Survey of Poisson's ratio, lattice parameter a and longitudinal speed of sound across crystals of space group I4/m that contain platinum

The table below gives the Poisson's ratio, lattice parameter a and longitudinal speed of sound of 7 crystals of space group I4/m that contain platinum, calculated with EAM in LAMMPS.

| crystal | Poisson's ratio | a (Å) | longitudinal speed of sound (km/s) |
|---|---|---|---|
| TaPt4 | 0.4374 | 6.2415 | 3.44 |
| Pt4W | 0.4202 | 6.2513 | 3.65 |
| Ta8Ni3Pt | 0.3599 | 8.7559 | 3.88 |
| AlPt4 | 0.3886 | 6.1938 | 4.33 |
| Ni2CuPt12 | 0.3776 | 6.0672 | 4.33 |
| CoNi2Pt12 | 0.3776 | 6.0698 | 4.38 |
| Co2NiPt12 | 0.3769 | 6.0717 | 4.43 |

At 8.7559 Å, the lattice parameter a of Ta8Ni3Pt exceeds that of every other entry, and at 6.0672 Å, the lattice parameter a of Ni2CuPt12 is below all the rest. The lattice parameter a and the longitudinal speed of sound broadly move in opposite directions: entries whose lattice parameter a is larger mostly have a longitudinal speed of sound that is lower. Ta8Ni3Pt and TaPt4 illustrate an exception: the lattice parameter a of Ta8Ni3Pt (8.7559 Å) is larger than that of TaPt4 (6.2415 Å), but the longitudinal speed of sound of Ta8Ni3Pt (3.88 km/s) is higher than that of TaPt4 (3.44 km/s).